Tellurium vacancies: gap between filled and empty levels and maximum shift of a host atom

The gap between filled and empty levels and maximum shift of a host atom of 11 tellurium vacancies are shown below. They were computed with GPAW 26.7.0 at the PBEsol level.

```
crystal,crystal structure,defect,gap between filled and empty levels (eV),max. shift of a host atom (Å)
KNaLi2Te2,Pmma,"Te vacancy (site 1 of 2), cell of 23 atoms",0.298,0.11
CsGaTe2,C2/c,"Te vacancy (site 5 of 5), cell of 31 atoms",1.054,0.56
Bi3SbTe4Se2,–,"Te vacancy (next to 1 Bi and 2 Sb), sheet, cell of 19 atoms",0.369,0.22
Te,P3_221,"Te vacancy, cell of 26 atoms",0.000,0.65
MnBi2Te4,–,"Te vacancy (next to 3 Bi), sheet, cell of 27 atoms",0.085,0.17
Ge4TeSe3,R3m,"Te vacancy, cell of 31 atoms",0.142,0.47
Ge2TeS,Cm,"Te vacancy (site 2 of 2), cell of 31 atoms",0.000,3.30
Al2TeSe,–,"Te vacancy, sheet, cell of 35 atoms",1.127,0.50
AgAuTe4,P2/c,"Te vacancy (4-fold site), cell of 23 atoms",0.000,0.29
Zn2TeSe,R3m,"Te vacancy, cell of 27 atoms",1.120,0.76
Ge3SnTe2Se2,Pm,"Te vacancy (site 2 of 2), cell of 31 atoms",0.000,1.18
```

The maximum shift of a host atom ranges from 0.11 Å for the Te vacancy in KNaLi2Te2 to 3.30 Å for the Te vacancy in Ge2TeS. The gap between filled and empty levels does not follow the maximum shift of a host atom in any clear way here. The 3 crystals that contain germanium have a mean maximum shift of a host atom of 1.65 Å. The others have a mean of 0.41 Å.